# Effective hole mass and band gap of crystals that contain cadmium: calculated values

We calculated the effective hole mass and band gap of 9 crystals that contain cadmium with PBE, using SIESTA, and collected the results in the table below. The mean atomic mass in the table was obtained directly from the formula and not from the calculations.

```
crystal    structure  hole mass (mₑ)  band gap (eV)  mean atomic mass (u)
ZnCd3Se4        P2_1            0.21           0.81                 89.81
Zn3CdO4           Pm            0.30           0.43                 46.57
Zn3CdO4         Amm2            0.30           0.49                 46.57
Zn4CdSeS4         Cm            0.36           1.58                 58.11
Zn4CdS5        I-4m2            0.38           1.90                 53.42
K2CdHgCl6     P4/mmm            0.54           0.43                 60.39
Mg5Cd3S8        P3m1            0.61           1.89                 44.70
Mg4CdS5          R3m            0.64           2.37                 36.99
Al2CdGeO6         R3            2.01           2.42                 33.50
```

The mean band gap was 1.94 eV among the 4 crystals that contain sulfur and 0.92 eV among the others. Across the table, the band gap and the effective hole mass mostly increased together. Against this tendency, the band gap of ZnCd3Se4 (0.81 eV) exceeded that of K2CdHgCl6 (0.43 eV), while the effective hole mass of ZnCd3Se4, at 0.21 mₑ, was smaller than that of K2CdHgCl6, at 0.54 mₑ.

Band gaps calculated with PBE are usually smaller than measured ones.